The following formation energy, transverse speed of sound, minimum optical phonon frequency and Poisson's ratio of 7 crystals that contain aluminium come from calculations I ran in MACE with MACE-MPA-0+D3(BJ).

| crystal | formation energy (eV/atom) | transverse speed of sound (km/s) | min. optical phonon at Γ (cm⁻¹) | Poisson's ratio |
|---|---|---|---|---|
| ScAl3O6 (R3) | -3.3424 | 5.4 | 231.0 | 0.2675 |
| ScAlO3 (C2/m) | -3.4233 | 4.8 | 131.5 | 0.2883 |
| ZrZnAl2N4 (Pm) | -1.1496 | 3.9 | 115.4 | 0.3176 |
| Al4AsP3 (Amm2) | -0.5414 | 3.9 | 86.8 | 0.3184 |
| LaAlCu2O4 (C2/m) | -2.1374 | 2.6 | 76.4 | 0.3726 |
| Al5InP6 (P3m1) | -0.4893 | 3.7 | 46.5 | 0.3109 |
| AlCd2CuTe4 (I-42m) | -0.2878 | 1.6 | 37.9 | 0.3594 |

On the whole, the minimum optical phonon frequency falls as the formation energy rises, though not for every pair. ScAl3O6 goes against this. Its formation energy is higher than that of ScAlO3 (-3.3424 eV/atom against -3.4233 eV/atom), yet its minimum optical phonon frequency is higher (231.0 cm⁻¹ against 131.5 cm⁻¹). Of all entries, AlCd2CuTe4 shows the highest formation energy (-0.2878 eV/atom) and ScAlO3 the lowest (-3.4233 eV/atom). Mean formation energy: -2.9677 eV/atom for the 3 crystals that contain oxygen, -0.6170 eV/atom for the rest.